VASP 6.6.1 was used with rSCAN to calculate the densities of states near the Fermi level of the 18 crystals that contain oxygen tabulated below. All structures were relaxed with PBEsol in an earlier step, and were not relaxed again for these calculations. The mean atomic mass is not a calculated result. It follows directly from the chemical formula.

| crystal | DOS within 0.2 eV of the Fermi level (states/eV per atom) | mean atomic mass (u) |
|---|---|---|
| KLaSnBiO6 (F-43m) | 0.11 | 60.2 |
| HfSnNO (R3m) | 0.11 | 81.8 |
| Ba2NbBiO6 (P4/mmm) | 0.12 | 67.3 |
| ReMoO6 (P4mm) | 0.17 | 47.3 |
| Ba2TiNbO6 (P4/mmm) | 0.20 | 51.1 |
| KLaZrBiO6 (F-43m) | 0.21 | 57.4 |
| NbO2 (I4_1/amd) | 0.23 | 41.6 |
| Y2Ni2S3O3 (P-4m2) | 0.28 | 43.9 |
| TiTaPb2O6 (P4/mmm) | 0.29 | 73.9 |
| Sr2MoO4 (I4/mmm) | 0.33 | 47.9 |
| ScRuBi2O6 (R3) | 0.36 | 66.0 |
| RuWO5 (I4mm) | 0.36 | 52.1 |
| CdCuO2 (P3m1) | 0.45 | 52.0 |
| CaNbSnPbO6 (F-43m) | 0.53 | 55.5 |
| RuBiO3 (R3c) | 0.57 | 71.6 |
| TcO2 (P4_2/mnm) | 0.60 | 43.0 |
| HfWO4 (P4/mmm) | 0.63 | 71.1 |
| NaO2 (rutile) | 1.44 | 18.3 |

No consistent link between density of states near the Fermi level and mean atomic mass is apparent in these data.